### Crystals of space group Cm compared by density of states near the Fermi level, density and mean nearest-neighbour distance

This table summarises the density of states near the Fermi level, density and mean nearest-neighbour distance of 10 crystals of space group Cm. The values are not measured but were calculated with rev-vdW-DF2 in VASP 6.6.1. Unlike the other quantities, the mean atomic mass is not calculated but derived from the chemical formula.

\begin{tabular}{lrrrr}
\hline
crystal & mean atomic mass (u) & DOS within 0.2 eV of the Fermi level (states/eV per atom) & density (g/cm³) & mean nearest-neighbour distance (Å) \\
\hline
GaSbTeSe2 & 95.4 & 0.2 & 6.0 & 2.7430 \\
ReWTe4 & 146.7 & 0.4 & 9.4 & 2.7069 \\
TiW3Si5 & 82.2 & 0.2 & 9.7 & 2.6239 \\
Hf2TaTe3S3 & 113.0 & 0.5 & 7.6 & 2.6196 \\
Mg2CdGeS4 & 45.2 & 0.0 & 3.9 & 2.5626 \\
TiMoSnS6 & 50.5 & 0.5 & 4.2 & 2.4433 \\
ReMoS4 & 68.4 & 0.5 & 6.4 & 2.3954 \\
Ni3GeO4 & 39.1 & 0.5 & 6.6 & 1.9924 \\
CdPtGe2O4 & 64.6 & 0.2 & 8.0 & 1.9714 \\
Cu3GeO4 & 40.9 & 0.5 & 6.1 & 1.9355 \\
\hline
\end{tabular}

The mean nearest-neighbour distance ranges from 1.9355 Å for Cu3GeO4 to 2.7430 Å for GaSbTeSe2. Crystals with a higher mean atomic mass tend, on the whole, to have a larger mean nearest-neighbour distance as well. One departure concerns ReMoS4 and Mg2CdGeS4. With a mean atomic mass of 68.4 u, ReMoS4 exceeds Mg2CdGeS4 (45.2 u), while its mean nearest-neighbour distance, at 2.3954 Å, is smaller than that of Mg2CdGeS4, at 2.5626 Å.